**Minimum direct gap and effective electron mass of crystals of three elements, calculated values**

Using PBE+D4 in CP2K, we calculated the minimum direct gap and effective electron mass of 15 crystals of three elements, which the table below summarizes. The geometries entering these calculations had been relaxed with PBEsol. Mean atomic masses are obtained from the formula and are not results of the calculations.

| crystal | minimum direct gap (eV) | mean atomic mass (u) | electron mass (mₑ) |
|---|---|---|---|
| LiAlF4 (Cmmm) | 7.58 | 18 | 0.616 |
| Sr2CaF6 (Immm) | 7.18 | 37 | 0.528 |
| NaLiCl2 (Amm2) | 5.07 | 25 | 0.449 |
| CsRbH2 (R-3m) | 2.45 | 55 | 0.467 |
| ZnGa2S4 (I-4) | 2.41 | 48 | 0.225 |
| CsLiSe2 (P6_3/mmc) | 1.41 | 74 | 0.530 |
| ZnSiO3 (Cm) | 1.14 | 28 | 0.312 |
| RbLiSe2 (P6_3/mmc) | 1.11 | 63 | 0.629 |
| NaCuCl2 (Amm2) | 1.03 | 39 | 0.292 |
| Sr4Sb2O (I4/mmm) | 1.02 | 87 | 0.175 |
| AlAuF4 (Cmmm) | 0.85 | 50 | 0.798 |
| Mg2HgTe3 (P3m1) | 0.62 | 105 | 0.070 |
| NaLiSe2 (P6_3/mmc) | 0.51 | 47 | 0.293 |
| LiAu7O4 (C2/m) | 0.41 | 121 | 1.815 |
| In3AsP2 (I-4m2) | 0.32 | 80 | 0.026 |

The mean atomic mass mostly decreases as the minimum direct gap increases. Compared with NaLiSe2, CsLiSe2 has a larger minimum direct gap (1.41 eV against 0.51 eV) but a higher mean atomic mass (74 u against 47 u), contrary to the trend. The mean minimum direct gap is 5.20 eV among the 3 crystals that contain fluorine and 1.46 eV among the rest.